# Computed density and volume per atom for crystals of space group P6_3/mmc

For 13 crystals of space group P6_3/mmc, the table gives the density and volume per atom. The calculations used PBE as implemented in the unnamed plane-wave code. The column for mean atomic mass is derived from the formula alone.

```
crystal  density (g/cm³)  mean atomic mass (u)  volume per atom (Å³)
CoSn                7.01                  88.8                 21.04
Al2InN3             5.86                  35.1                  9.96
TiCd3Pd             7.34                  98.3                 22.25
As3P                5.85                  63.9                 18.16
CrO2                4.06                  28.0                 11.46
KW3                 7.73                 147.7                 31.71
Hf3C               13.25                 136.9                 17.15
ZrTa3              12.77                 158.5                 20.61
LiRe3              16.81                 141.4                 13.97
Ca2Sn2N             4.61                  66.3                 23.89
Cs3Ir               4.77                 147.7                 51.47
NaH3                1.17                   6.5                  9.27
HfAl2N3             7.59                  45.7                 10.01
```

There is a tendency for the density to increase with the mean atomic mass. Cs3Ir and HfAl2N3 go against this tendency. The mean atomic mass of Cs3Ir is higher (147.7 u against 45.7 u), yet its density is lower (4.77 g/cm³ against 7.59 g/cm³). Although Cs3Ir has the heavier atoms, its density is lower than that of HfAl2N3. This follows from its larger volume per atom, 51.47 Å³ against 10.01 Å³. A second deviation occurs for Ca2Sn2N and Al2InN3. Although the mean atomic mass of Ca2Sn2N is higher (66.3 u against 35.1 u), its density is lower (4.61 g/cm³ against 5.86 g/cm³). The atoms of Ca2Sn2N are heavier than those of Al2InN3, yet Ca2Sn2N is less dense. The reason is the space they occupy. The volume per atom is 23.89 Å³ for Ca2Sn2N and 9.96 Å³ for Al2InN3.